**Point defects in crystals that contain aluminium: outward shift of the neighbours, maximum shift of a host atom and defect formation energy**

Listed are 7 point defects in crystals that contain aluminium together with their outward shift of the neighbours, maximum shift of a host atom and defect formation energy. The values were calculated in UPET with PET-OMat-S.

| crystal | crystal structure | defect | mean outward shift of neighbours (Å) | max. shift of a host atom (Å) | defect formation energy (eV) |
|---|---|---|---|---|---|
| GaAlAs2 | Pmc2_1 | Al-on-Ga antisite, cell of 32 atoms | -0.01 | 0.0 | -0.30 |
| Al2PtRh | P4/mmm | Pt vacancy, −2.25% biaxial strain in the (001) plane, cell of 31 atoms | -0.09 | 0.1 | 1.19 |
| Al3Ga5As8 | Cm | As-on-Ga antisite (site 1 of 5), cell of 32 atoms | 0.11 | 0.1 | 1.76 |
| AlGa2Sb3 | P3m1 | Al vacancy (site 1 of 2), cell of 35 atoms | -0.24 | 0.3 | 2.19 |
| Al5Mo | P6_322 | Al-on-Mo antisite, cell of 48 atoms | 0.05 | 0.1 | 2.70 |
| Al3B5N8 | Cm | N vacancy (site 7 of 8), cell of 31 atoms | 0.09 | 0.2 | 5.33 |
| ScAlGa2O6 | R3 | Sc vacancy, cell of 39 atoms | 0.13 | 0.4 | 12.39 |

Of all entries, the maximum shift of a host atom is largest for the Sc vacancy in ScAlGa2O6 and smallest for the Al-on-Ga antisite in GaAlAs2, the values being 0.4 Å and 0.0 Å respectively. A tendency can be seen for the maximum shift of a host atom to be larger in those crystals whose defect formation energy is higher. An exception is the Al-on-Mo antisite in Al5Mo compared with the Al vacancy in AlGa2Sb3: its defect formation energy is higher, 2.70 eV against 2.19 eV, yet its maximum shift of a host atom, 0.1 Å, is smaller than the 0.3 Å of the Al vacancy in AlGa2Sb3.

The defect energies are for neutral defects, with atoms exchanged with the pure elements.